## Calculated Young's modulus, lattice thermal conductivity at 300 K and lattice parameter a of crystals with the half-Heusler structure

Here we look at 13 crystals with the half-Heusler structure. Their Young's modulus, lattice thermal conductivity at 300 K and lattice parameter a were calculated with PET-OMAD-S, using UPET, and are collected in the table. Keep in mind that the mean atomic mass needs no calculation of this kind, since the formula alone fixes it.

```
crystal,Young's modulus (GPa),lattice thermal conductivity at 300 K (W/(m K)),mean atomic mass (u),a (Å)
NbRhSi,218.4,36.41,75,5.842
NbRhGe,204.7,32.35,89,5.905
TiCoSb,186.0,18.43,76,5.818
HfNiSn,176.7,14.68,119,6.043
ZrPtGe,155.7,13.52,120,6.133
HfPdSi,145.8,35.53,104,6.001
YNiSb,145.0,8.29,90,6.271
ZrPdSi,141.7,26.96,75,6.031
ScPtSb,137.5,12.47,121,6.312
YPtSb,134.7,6.40,135,6.533
NbRhPb,121.3,10.08,134,6.213
ScPdSb,115.6,12.66,91,6.292
ScAuSn,113.2,9.30,120,6.415
```

Crystals with a higher Young's modulus mostly have a smaller lattice parameter a. Check HfNiSn and HfPdSi for yourself. HfNiSn has the higher Young's modulus (176.7 GPa, against 145.8 GPa for HfPdSi), yet its lattice parameter a (6.043 Å) is larger than that of HfPdSi (6.001 Å).

Another exception is found when we compare ZrPtGe with ZrPdSi. The Young's modulus of ZrPtGe is higher, 155.7 GPa against 141.7 GPa, but its lattice parameter a is larger: 6.133 Å for ZrPtGe and 6.031 Å for ZrPdSi. The 3 crystals that contain scandium have a mean Young's modulus of 122.1 GPa. The others have a mean of 163.0 GPa. The Young's modulus ranges from 113.2 GPa for ScAuSn up to 218.4 GPa for NbRhSi.